# Calculated elastic constant C11, lattice thermal conductivity at 300 K and formation energy of crystals that contain gallium

The table below gives the elastic constant C11, lattice thermal conductivity at 300 K and formation energy of 7 crystals that contain gallium. All values were calculated with r2SCAN in VASP.

```
crystal     structure  C11 (GPa)  lattice thermal conductivity at 300 K (W/(m K))  formation energy (eV/atom)
AlGaIn2Sb4      P-4m2         89                                             14.8                      −0.229
AlGaIn2As4      P-4m2        121                                             20.1                      −0.449
GaIn2As2P       I-4m2        120                                             25.2                      −0.391
Al2GaSbAs2       P3m1        123                                             29.4                      −0.407
GaAlAs2         P-4m2        144                                             44.2                      −0.541
GaB2SbAs2        P3m1        199                                             50.1                       0.055
GaAlN2           P3m1        383                                            186.4                      −1.177
```

Of the crystals in the table, GaAlN2 has the highest elastic constant C11 (383 GPa) and AlGaIn2Sb4 the lowest (89 GPa). On the whole, a higher lattice thermal conductivity at 300 K goes together with a higher elastic constant C11 in this table. Compare GaIn2As2P with AlGaIn2As4. The lattice thermal conductivity at 300 K of GaIn2As2P is higher (25.2 W/(m K) against 20.1 W/(m K)), while its elastic constant C11 is lower (120 GPa against 121 GPa), contrary to the tendency. The 3 crystals that contain indium have a mean elastic constant C11 of 110 GPa. For the others, the mean is 212 GPa.